Each row of the table is one of 16 crystals that contain yttrium. The columns give the Debye temperature, formation energy and longitudinal speed of sound from PBE calculations. The unnamed code was used for all of them.

| crystal | elastic Debye temperature (K) | formation energy (eV/atom) | longitudinal speed of sound (km/s) |
|---|---|---|---|
| YVO3 (cubic perovskite) | 446.9 | -2.65 | 6.024 |
| Y2O3 (Ia-3) | 478.3 | -3.58 | 6.686 |
| Y2ScAlO6 (P-6m2) | 576.4 | -3.38 | 7.606 |
| LuYTa2O8 (P2) | 351.0 | -3.23 | 4.311 |
| Ca2YInTe5 (P2_1) | 165.6 | -1.15 | 3.059 |
| YAlGa4N6 (Cm) | 547.9 | -0.72 | 7.048 |
| Y2O3 (P-3m1) | 390.5 | -3.51 | 5.998 |
| LaYAl2O6 (Imm2) | 625.0 | -3.26 | 7.395 |
| YSc5N6 (C2/m) | 805.1 | -1.83 | 9.127 |
| YAl2N3 (P-3m1) | 734.5 | -1.12 | 8.529 |
| Y6AlN7 (C2/m) | 592.5 | -1.48 | 7.308 |
| Y3GaO6 (R3) | 460.9 | -3.04 | 6.368 |
| Y4NiPt3Sb4 (P-43m) | 274.3 | -1.13 | 4.295 |
| Y4BiSb3 (Pm-3m) | 248.4 | -1.11 | 4.068 |
| Cs2LaYZn2Te6 (C2/m) | 121.7 | -1.14 | 2.325 |
| YAlO3 (R32) | 582.4 | -3.08 | 7.586 |

In this table, knowing the longitudinal speed of sound of a crystal tells us little about its formation energy. Among the crystals that contain oxygen, 8 in all, the mean formation energy is -3.22 eV/atom. Among the remaining ones it is -1.21 eV/atom. The range of the formation energy runs from -3.58 eV/atom for Y2O3 (Ia-3) to -0.72 eV/atom for YAlGa4N6. LaYAl2O6 and Y6AlN7 are a useful pair. They share nearly the same longitudinal speed of sound (7.395 km/s and 7.308 km/s). Yet their formation energy is clearly different (-3.26 eV/atom and -1.48 eV/atom).